Using VASP with PBEsol, I obtained the change in volume per atom, distance to the site's neighbours and density of states near the Fermi level of 12 point defects in crystals that contain carbon, listed in the table below.

| crystal | crystal structure | defect | change in volume (%) | mean distance to neighbours (Å) | DOS within 0.4 eV of the Fermi level (states/eV per atom) |
|---|---|---|---|---|---|
| Mo2C | Pbcn | 12.5% Si | 4.1 | 2.32 | 0.6 |
| GaMo2C | P6_3/mmc | 25% B, −0.75% biaxial strain in the (0001) plane | 0.2 | 2.14 | 0.6 |
| HfTiSiC | Pmn2_1 | 25% O | 4.5 | 2.36 | 0.5 |
| HfNbWC3 | P3m1 | 3.7% N | 0.0 | 2.30 | 0.3 |
| TiNbCN | I-4m2 | 25% B | 2.0 | 2.20 | 0.3 |
| Ta6NbC7 | R-3m | 4.76% Si | 2.4 | 2.43 | 0.3 |
| Ca2Sc2P2C | P-6m2 | 25% Ge | 1.6 | 2.99 | 0.3 |
| Al3InC3 | P-6m2 | P-doped, cell of 28 atoms | 3.4 | 2.33 | 0.2 |
| Si3Ge3SnC | Pmm2 | Bi-doped, cell of 32 atoms | 0.7 | 2.70 | 0.2 |
| Si7C | R3 | Sb-doped, cell of 32 atoms | 2.1 | 2.19 | 0.2 |
| Si3C | R3m | Mg-doped, cell of 28 atoms | 2.7 | 2.25 | 0.2 |
| Si3Ge2C | P3m1 | Bi-doped, cell of 24 atoms | 3.4 | 2.58 | 0.2 |

For these crystals, knowing the change in volume per atom says little about the distance to the site's neighbours. In this set, the change in volume per atom is largest for HfTiSiC with 25% O and smallest for HfNbWC3 with 3.7% N.